The following table gives the calculated defect formation energy and gap between filled and empty levels for each of 10 point defects in crystals that contain titanium. All values were obtained with r2SCAN in VASP.

| crystal | crystal structure | defect | defect formation energy (eV) | gap between filled and empty levels (eV) |
|---|---|---|---|---|
| Ti2SiGeO8 | C2 | O vacancy (site 1 of 4), cell of 23 atoms | 3.87 | 3.6 |
| Ti3GeO8 | Cm | O vacancy (site 4 of 8), cell of 35 atoms | 4.59 | 1.7 |
| Ti2SnPb3O9 | Cm | Pb vacancy (3-fold site), cell of 44 atoms | 4.56 | 0.8 |
| Zr2HfTiO8 | C222 | O vacancy (next to 1 Ti and 2 Zr), cell of 35 atoms | 6.30 | 0.8 |
| TiCoSb | half-Heusler | F interstitial, cell of 25 atoms | 0.62 | 0.5 |
| TiPtSn | half-Heusler | O interstitial, cell of 25 atoms | -0.52 | 0.4 |
| TiFe4Si3 | P4/mmm | Si-on-Ti antisite, cell of 32 atoms | 1.20 | 0.1 |
| TiS3 | – | Ti vacancy, sheet, cell of 31 atoms | 2.63 | 0.0 |
| Ti3Al | P6_3/mmc | Al-on-Ti antisite, cell of 24 atoms | -0.64 | 0.0 |
| Ti5SiN8 | I-4 | H interstitial, cell of 29 atoms | 0.30 | 0.0 |

In most cases, the crystals whose gap between filled and empty levels is larger are also those whose defect formation energy is higher. The tendency does not hold in every case. Compare the O interstitial in TiPtSn and the Ti vacancy in TiS3: the former has the larger gap between filled and empty levels (0.4 eV against 0.0 eV), but its defect formation energy is lower (-0.52 eV against 2.63 eV).

The energies quoted are those of neutral defects, for atoms exchanged with the pure elements.